Values of surface energy, work function, density of states near the Fermi level and mean nearest-neighbour distance for films with (010) faces

Here 6 films with (010) faces are listed with surface energy, work function, density of states near the Fermi level and mean nearest-neighbour distance. These values were calculated in VASP with PBEsol.

| crystal | crystal structure | film | surface energy (J/m²) | work function (eV) | DOS within 0.2 eV of the Fermi level (states/eV per atom) | mean nearest-neighbour distance (Å) |
|---|---|---|---|---|---|---|
| GaAlSb2(010) | Cm | 5.5 Å | 0.31 | 4.3 | 0.4 | 2.8373 |
| MgAl4(010) | P-1 | 9.4 Å | 1.01 | 4.1 | 0.5 | 2.7505 |
| CoNiSi2(010) | Pmn2_1 | 15.5 Å | 2.92 | 5.0 | 0.6 | 2.2543 |
| Ta3CN2(010) | Imm2 | 9.0 Å | 3.81 | 4.7 | 0.5 | 2.0390 |
| TiVO4(010) | Cmmm | 6.5 Å | 0.34 | 5.2 | 0.2 | 1.8356 |
| IrTe2(010) | C2/m | 6.0 Å | 1.10 | 5.0 | 0.6 | 2.5494 |

The table shows a tendency. As the density of states near the Fermi level grows, the surface energy mostly grows as well. One exception is IrTe2(010). Its density of states near the Fermi level of 0.6 states/eV per atom exceeds the 0.5 states/eV per atom of Ta3CN2(010). Its surface energy, 1.10 J/m², is nevertheless lower than the 3.81 J/m² of Ta3CN2(010).